### How crystals of space group R-3m compare in elastic constant C11, basal-plane lattice thermal conductivity at 300 K and elastic constant C44

The elastic constant C11, basal-plane lattice thermal conductivity at 300 K and elastic constant C44 shown for these 11 crystals of space group R-3m are calculated values, obtained with PBEsol in Quantum ESPRESSO.

| crystal | C11 (GPa) | basal-plane lattice thermal conductivity at 300 K (W/(m K)) | C44 (GPa) |
|---|---|---|---|
| GeC | 381.9 | 153.4 | 97.8 |
| B4C3 | 811.8 | 57.9 | 68.3 |
| NaTlO2 | 170.4 | 6.0 | 35.0 |
| LiAlO2 | 412.0 | 29.5 | 65.1 |
| RbTlO2 | 126.0 | 4.4 | 29.5 |
| Sr2IN | 89.9 | 3.1 | 25.8 |
| NaRhO2 | 282.0 | 51.2 | 56.8 |
| GaCuO2 | 245.9 | 22.4 | 30.6 |
| MgCdSe2 | 117.5 | 1.7 | 35.9 |
| SrHgO2 | 77.9 | 9.2 | 5.2 |
| CdCN2 | 119.4 | 5.4 | 11.7 |

SrHgO2 has the lowest elastic constant C44 in the set, 5.2 GPa, while that of GeC is the highest, at 97.8 GPa. Where the elastic constant C44 is higher, the elastic constant C11 is usually higher too. MgCdSe2 and RbTlO2 do not fit the pattern. The elastic constant C44 of MgCdSe2, 35.9 GPa, is higher than that of RbTlO2, 29.5 GPa, but its elastic constant C11 is lower: 117.5 GPa versus 126.0 GPa.